## Summary of density of states near the Fermi level and maximum atomic spin moment for point defects in crystals that contain cobalt

The table below lists the density of states near the Fermi level and maximum atomic spin moment of 13 point defects in crystals that contain cobalt. All values were calculated with PBEsol in VASP 6.6.1.

```
crystal    crystal structure                               defect  DOS within 0.4 eV of the Fermi level (states/eV per atom)  max. spin moment of an atom (μB)
Co3Ir                   Cmmm                             16.7% Zn                                                        1.5                             1.601
Co                       fcc           Re-doped, cell of 27 atoms                                                        1.3                             1.644
FeCo5                  P-6m2                                5% Ni                                                        1.2                             2.181
CoAg                    R-3m           Cd-doped, cell of 32 atoms                                                        1.1                             1.741
Fe5Co2Ni3               P2/m                               20% Pt                                                        1.0                             2.698
Fe8Co3Ni               Pm-3m  Fe-on-Co antisite, cell of 24 atoms                                                        1.0                             2.715
Mn2Co3Au3              P-4m2                             16.7% Ni                                                        0.8                             3.657
CrCo3Si4                  R3         Co vacancy, cell of 31 atoms                                                        0.8                             0.789
CoCu3                   Cmcm                             4.17% Au                                                        0.7                             1.569
FeCoB2                Pmn2_1  Co-on-Fe antisite, cell of 32 atoms                                                        0.7                             1.119
LiCoAs                P4/nmm                               25% Ga                                                        0.6                             0.345
GaCo               CsCl type           Si-doped, cell of 32 atoms                                                        0.6                             0.170
Sc5Co4Ni              P4/mmm           Ru-doped, cell of 40 atoms                                                        0.6                             0.464
```

In most cases, a higher density of states near the Fermi level goes together with a larger maximum atomic spin moment. Compare Co3Ir with 16.7% Zn and Mn2Co3Au3 with 16.7% Ni: the density of states near the Fermi level is higher for Co3Ir with 16.7% Zn (1.5 states/eV per atom as opposed to 0.8 states/eV per atom), yet the maximum atomic spin moment of Co3Ir with 16.7% Zn is smaller, at 1.601 μB against 3.657 μB. Re-doped Co and the Fe-on-Co antisite in Fe8Co3Ni likewise go against the tendency. With a density of states near the Fermi level of 1.3 states/eV per atom, Re-doped Co is above the Fe-on-Co antisite in Fe8Co3Ni at 1.0 states/eV per atom. Even so, the maximum atomic spin moment of Re-doped Co is smaller: 1.644 μB against 2.715 μB. Of the crystals in the table, Mn2Co3Au3 with 16.7% Ni has the largest maximum atomic spin moment, at 3.657 μB, and Si-doped GaCo has the smallest, at 0.170 μB.